**Table of mean nearest-neighbour distance, density and band gap for crystals of space group Pbcn**

Calculations with PBEsol in VASP 6.6.1 give the mean nearest-neighbour distance, density and band gap of the 10 crystals of space group Pbcn shown in the table. The mean atomic mass is not a result of the calculations. It follows directly from the chemical formula.

| crystal | mean nearest-neighbour distance (Å) | density (g/cm³) | mean atomic mass (u) | band gap (eV) |
|---|---|---|---|---|
| MgH2 | 1.902 | 1.486 | 8.8 | 3.41 |
| CrO2 | 1.876 | 5.079 | 28.0 | 0.00 |
| Ga2O3 | 1.943 | 6.572 | 37.5 | 2.41 |
| NbO2 | 1.963 | 5.957 | 41.6 | 0.00 |
| Fe2N | 1.854 | 7.729 | 41.9 | 0.00 |
| Mo2C | 2.085 | 9.239 | 68.0 | 0.00 |
| TiSe2 | 2.462 | 5.427 | 68.6 | 0.00 |
| Os2Si3 | 2.366 | 11.056 | 92.9 | 0.84 |
| PbSe2 | 2.634 | 6.810 | 121.7 | 0.00 |
| W2C | 2.098 | 17.039 | 126.6 | 0.00 |

- The largest mean nearest-neighbour distance in the table belongs to PbSe2, with 2.634 Å. The smallest belongs to Fe2N, with 1.854 Å.
- Crystals with a higher mean atomic mass tend to have a larger mean nearest-neighbour distance as well.
- The trend does not hold for every pair. Fe2N has the higher mean atomic mass (41.9 u against 8.8 u), yet its mean nearest-neighbour distance is smaller than that of MgH2 (1.854 Å against 1.902 Å).